For 9 films with (10-10) faces, the ionisation energy, band gap and electron affinity were calculated with PBEsol in Quantum ESPRESSO and collected in the table below.

| crystal | crystal structure | film | ionisation energy (eV) | band gap (eV) | electron affinity (eV) |
|---|---|---|---|---|---|
| Ga2BN3(10-10) | – | 8 Å, B at the surface | 6.007 | 2.087 | 3.92 |
| Ge(10-10) | P6_3/mmc | 10.4 Å, H-capped | 4.281 | 0.649 | 3.63 |
| Ga5InAs6(10-10) | P31m | 18.2 Å | 4.896 | 0.767 | 4.13 |
| GaAs(10-10) | wurtzite | 3.5 Å | 5.296 | 1.691 | 3.61 |
| BaNaP(10-10) | P-62m | 13.6 Å | 2.403 | 0.607 | 1.80 |
| Zn3Te2S(10-10) | – | 11 Å, S at the surface | 5.433 | 1.355 | 4.08 |
| SiC(10-10) | wurtzite | 8.0 Å, H-capped | 4.980 | 2.821 | 2.16 |
| HgTe(10-10) | P3_121 | 10.4 Å | 4.860 | 0.342 | 4.52 |
| ZnS(10-10) | P6_3mc | 4.4 Å | 4.938 | 0.773 | 4.17 |

- The band gap ranged from 0.342 eV for HgTe(10-10) to 2.821 eV for SiC(10-10).
- The table showed a tendency for crystals of higher ionisation energy to have a larger band gap.
- Not every crystal followed this tendency. Zn3Te2S(10-10), with an ionisation energy of 5.433 eV, had a higher ionisation energy than SiC(10-10) (4.980 eV), yet its band gap of 1.355 eV was smaller than the 2.821 eV of SiC(10-10).
- The ionisation energy was almost equal for Ga5InAs6(10-10) (4.896 eV) and SiC(10-10) (4.980 eV), whereas the band gap was distinctly different (0.767 eV and 2.821 eV).